# Results for crystals of space group Pn-3m: formation energy and density of states near the Fermi level

For 6 crystals of space group Pn-3m, the table gives the formation energy and density of states near the Fermi level as calculated with r2SCAN. The calculations were run in GPAW 26.7.0. The mean atomic mass follows from the formula of each crystal, so it is known before any calculation is run.

```
crystal	mean atomic mass (u)	formation energy (eV/atom)	DOS within 0.2 eV of the Fermi level (states/eV per atom)
Cd3P2	79.8	0.0543	0.1
Zn3P2	51.6	-0.0844	0.1
Zn3As2	69.2	-0.0438	0.1
Zn3Bi2	122.8	0.2552	0.2
Sn3P2	83.6	0.3694	0.3
Cd3Bi2	151.0	0.1604	0.3
```

Across most of the table, the crystals with a higher density of states near the Fermi level are also the ones with a higher formation energy. One exception is Cd3Bi2 compared with Zn3Bi2: its density of states near the Fermi level is higher, 0.3 states/eV per atom against 0.2 states/eV per atom, but its formation energy of 0.1604 eV/atom is lower than the 0.2552 eV/atom of Zn3Bi2.

Taken together, the 3 crystals in the table that contain zinc have a mean formation energy of 0.0423 eV/atom. For the other crystals, the mean is 0.1947 eV/atom. At 0.3694 eV/atom, the formation energy of Sn3P2 is the highest in this set, while Zn3P2 has the lowest formation energy, -0.0844 eV/atom.